### Work function and density of states near the Fermi level of films that contain carbon

The following table gives work function and density of states near the Fermi level for 11 films that contain carbon, as calculated by VASP 6.6.1 at the r2SCAN level. Structure relaxation was carried out with PBEsol prior to the calculations reported here.

```
crystal         crystal structure                   film  work function (eV)  DOS within 0.2 eV of the Fermi level (states/eV per atom)
Zr5CN4(100)                  C2/m                 18.7 Å                3.69                                                      0.298
MoC(11-20)                      –  7 Å, C at the surface                4.21                                                      0.413
Si3C(100)                  Pmn2_1                  5.0 Å                4.61                                                      0.170
Ti2VC3(001)                  Immm                 13.5 Å                3.48                                                      0.329
ZrHfC2(110)                P4/mmm                  9.3 Å                4.05                                                      0.132
YNi2B2C(100)               I4/mmm                  3.5 Å                4.37                                                      0.471
Hf2CN(11-20)                 R-3m                  4.8 Å                3.42                                                      0.394
Si5Ge4C(11-20)                R3m                  7.5 Å                4.97                                                      0.217
Ta2NbC3(100)                 C2/m                 20.0 Å                3.55                                                      0.266
Ta2VC3(001)                  Immm                  4.6 Å                4.14                                                      0.666
W2C(001)                     Pbcn                  7.8 Å                3.98                                                      0.562
```

There is no evident relation between density of states near the Fermi level and work function among these crystals. Work function: maximum 4.97 eV for Si5Ge4C(11-20), minimum 3.42 eV for Hf2CN(11-20).